Elastic constant C33 and linear thermal expansion coefficient at 300 K across crystals of space group I-4

The table below lists the elastic constant C33 and linear thermal expansion coefficient at 300 K of 8 crystals of space group I-4, all calculated with PET-OMAD-S in UPET 0.3.1.

```
crystal    C33 (GPa)  linear thermal expansion at 300 K (×10⁻⁶/K)
In2CdTe4          36                                           12
GaInCdTe4         46                                            7
AlPO4             57                                           10
AlPS4             39                                           16
In2HgTe4          40                                           15
BNO4             242                                            6
Al2CdTe4          48                                            9
Al2CdSe4          52                                            8
```

Of all the entries, In2CdTe4 has the lowest elastic constant C33 (36 GPa), while BNO4 has the highest (242 GPa). There is a general tendency for the linear thermal expansion coefficient at 300 K to be smaller when the elastic constant C33 is higher, but it is a tendency, not a strict rule. Compare AlPO4 with GaInCdTe4. Although AlPO4 has the higher elastic constant C33, 57 GPa against 46 GPa, its linear thermal expansion coefficient at 300 K of 10 ×10⁻⁶/K is larger than that of GaInCdTe4, 7 ×10⁻⁶/K.